# Surface energy and mean nearest-neighbour distance of films with (001) faces, calculated values

The table lists 16 films with (001) faces. For each, the surface energy and mean nearest-neighbour distance come from PET-OMAD-S calculations run in UPET 0.3.1.

```json
[
  {"crystal": "AgAu4(001)", "crystal structure": "Immm", "film": "22.1 Å", "surface energy (J/m²)": 1.161, "mean nearest-neighbour distance (Å)": 2.82},
  {"crystal": "TiTa2N3(001)", "crystal structure": "I4/mmm", "film": "13.0 Å", "surface energy (J/m²)": 0.950, "mean nearest-neighbour distance (Å)": 2.09},
  {"crystal": "TiO2(001)", "crystal structure": "I4_1/amd", "film": "4.8 Å", "surface energy (J/m²)": 1.189, "mean nearest-neighbour distance (Å)": 1.92},
  {"crystal": "PdRuSi2(001)", "crystal structure": "P2_1", "film": "9.4 Å", "surface energy (J/m²)": 1.901, "mean nearest-neighbour distance (Å)": 2.41},
  {"crystal": "Si2C(001)", "crystal structure": "Fd-3m", "film": "8.1 Å", "surface energy (J/m²)": 0.913, "mean nearest-neighbour distance (Å)": 1.99},
  {"crystal": "Hf2Ti3N5(001)", "crystal structure": "Immm", "film": "22.9 Å", "surface energy (J/m²)": 2.805, "mean nearest-neighbour distance (Å)": 2.12},
  {"crystal": "BaHgPb(001)", "crystal structure": "C2/m", "film": "18.3 Å", "surface energy (J/m²)": 0.380, "mean nearest-neighbour distance (Å)": 3.17},
  {"crystal": "NaTaO3(001)", "crystal structure": "Pnma", "film": "5.5 Å", "surface energy (J/m²)": 1.013, "mean nearest-neighbour distance (Å)": 1.96},
  {"crystal": "WMo2(001)", "crystal structure": "Cmcm", "film": "11.1 Å", "surface energy (J/m²)": 3.168, "mean nearest-neighbour distance (Å)": 2.66},
  {"crystal": "MgO(001)", "crystal structure": "rock salt", "film": "6.3 Å", "surface energy (J/m²)": 0.988, "mean nearest-neighbour distance (Å)": 2.10},
  {"crystal": "VPt2(001)", "crystal structure": "Immm", "film": "4.2 Å", "surface energy (J/m²)": 2.518, "mean nearest-neighbour distance (Å)": 2.66},
  {"crystal": "ScN(001)", "crystal structure": "rock salt", "film": "15.8 Å", "surface energy (J/m²)": 1.360, "mean nearest-neighbour distance (Å)": 2.20},
  {"crystal": "Al(001)", "crystal structure": "fcc", "film": "10.0 Å", "surface energy (J/m²)": 1.074, "mean nearest-neighbour distance (Å)": 2.84},
  {"crystal": "Mg2ZnO3(001)", "crystal structure": "Immm", "film": "13.6 Å", "surface energy (J/m²)": 2.168, "mean nearest-neighbour distance (Å)": 2.06},
  {"crystal": "HfTa2Si6(001)", "crystal structure": "C222", "film": "19.9 Å", "surface energy (J/m²)": 2.283, "mean nearest-neighbour distance (Å)": 2.57},
  {"crystal": "OsSe2(001)", "crystal structure": "Pa-3", "film": "8.9 Å", "surface energy (J/m²)": 1.228, "mean nearest-neighbour distance (Å)": 2.39}
]
```

- The mean nearest-neighbour distance is largest for BaHgPb(001) (3.17 Å) and smallest for TiO2(001) (1.92 Å).
- Across these crystals, the mean nearest-neighbour distance says little about the surface energy.
- Close in mean nearest-neighbour distance (2.12 Å for Hf2Ti3N5(001), 2.10 Å for MgO(001)), the two differ clearly in surface energy: 2.805 J/m² and 0.988 J/m².